# Calculated density of states near the Fermi level and work function for films with (111) faces

For 9 films with (111) faces, the density of states near the Fermi level and work function were calculated at the r2SCAN level using VASP 6.6.1. The results are collected in the following table. The geometries used here come from an earlier relaxation with PBEsol.

| crystal | crystal structure | film | DOS within 0.2 eV of the Fermi level (states/eV per atom) | work function (eV) |
|---|---|---|---|---|
| In2Au(111) | antifluorite | 7.5 Å | 0.42 | 4.02 |
| LaPd3(111) | Cu3Au type | 4.8 Å | 0.32 | 3.17 |
| Ga2Au(111) | antifluorite | 10.5 Å | 0.43 | 4.39 |
| Pd(111) | fcc | 11.2 Å | 2.10 | 5.25 |
| TaRu3(111) | Cu3Au type | 8.9 Å | 0.98 | 4.74 |
| In4Au3Si2(111) | – | 11 Å, Si at the surface | 0.29 | 4.86 |
| Fe3Pt(111) | Cu3Au type | 4.2 Å | 0.83 | 4.88 |
| ScTiIr6(111) | – | 9 Å, Ti at the surface | 1.07 | 4.89 |
| FePd3(111) | Cu3Au type | 8.8 Å | 0.61 | 4.94 |

As a rule, though not without exception, a crystal with a higher density of states near the Fermi level also has a larger work function. Compare In2Au(111) and In4Au3Si2(111): the density of states near the Fermi level is 0.42 states/eV per atom for In2Au(111) and 0.29 states/eV per atom for In4Au3Si2(111), so In2Au(111) has the higher density of states near the Fermi level. Its work function, however, is smaller: 4.02 eV against 4.86 eV. The largest work function in the table belongs to Pd(111), with 5.25 eV. The smallest belongs to LaPd3(111), with 3.17 eV.